The table lists the density and volume per atom of 18 elemental crystals, which we calculate with PBEsol+D4 in VASP.

| crystal | density (g/cm³) | volume per atom (Å³) |
|---|---|---|
| Pb (bcc) | 11.9 | 28.8 |
| Br (Cmce) | 4.7 | 28.5 |
| Sb (fcc) | 8.0 | 25.3 |
| In (hcp) | 7.7 | 24.9 |
| Ge (diamond) | 5.4 | 22.4 |
| Ge (P6_3/mmc) | 5.4 | 22.4 |
| Hf (bcc) | 14.1 | 21.1 |
| As (R-3m) | 6.2 | 20.2 |
| Li (bcc) | 0.6 | 20.2 |
| Au (bcc) | 19.6 | 16.7 |
| Ti (bcc) | 4.9 | 16.3 |
| W (fcc) | 19.3 | 15.8 |
| W (bcc) | 19.6 | 15.5 |
| Mo (bcc) | 10.5 | 15.2 |
| Re (P6_3/mmc) | 21.5 | 14.4 |
| Zn (bcc) | 7.8 | 14.0 |
| C (C2/m) | 2.2 | 9.2 |
| C (diamond) | 3.6 | 5.6 |

Across the table, the density gives no clear guide to the volume per atom. The density equals the mean atomic mass divided by the volume per atom. With the mass in u and the volume in Å³, multiplying by 1.6605 gives g/cm³.